Below you'll find the distance to the site's neighbours and substitution energy of 8 antimony-doped crystals. Everything was calculated in Quantum ESPRESSO at the PBEsol level.

| crystal | crystal structure | defect | mean distance to neighbours (Å) | substitution energy (eV) |
|---|---|---|---|---|
| GaIn2As3 | P3m1 | Sb-doped, cell of 36 atoms | 2.763 | 0.458 |
| CdHgSeS | P3m1 | Sb-doped, cell of 36 atoms | 2.729 | 1.958 |
| CdHg4Te5 | R3m | Sb-doped, cell of 30 atoms | 2.721 | 0.734 |
| Cd3HgSe2S2 | Pmm2 | Sb-doped, cell of 32 atoms | 2.716 | 1.874 |
| MoSi2 | P6_222 | Sb-doped, cell of 27 atoms | 2.713 | 3.040 |
| AlGaInP3 | Imm2 | Sb-doped, cell of 30 atoms | 2.656 | 1.012 |
| BaTiB2O6 | R-3 | Sb-doped, cell of 40 atoms | 2.102 | 6.628 |
| C | diamond | Sb-doped, +0.5% biaxial strain in the (111) plane, cell of 32 atoms | 1.911 | 14.977 |

Crystals with a higher substitution energy mostly have a smaller distance to the site's neighbours. It doesn't hold for Sb-doped CdHgSeS compared with Sb-doped AlGaInP3. Its substitution energy is higher (1.958 eV against 1.012 eV), yet its distance to the site's neighbours, at 2.729 Å, is larger than that of Sb-doped AlGaInP3, at 2.656 Å. All defects are taken as neutral. Their energies refer to exchanging atoms with the pure elements.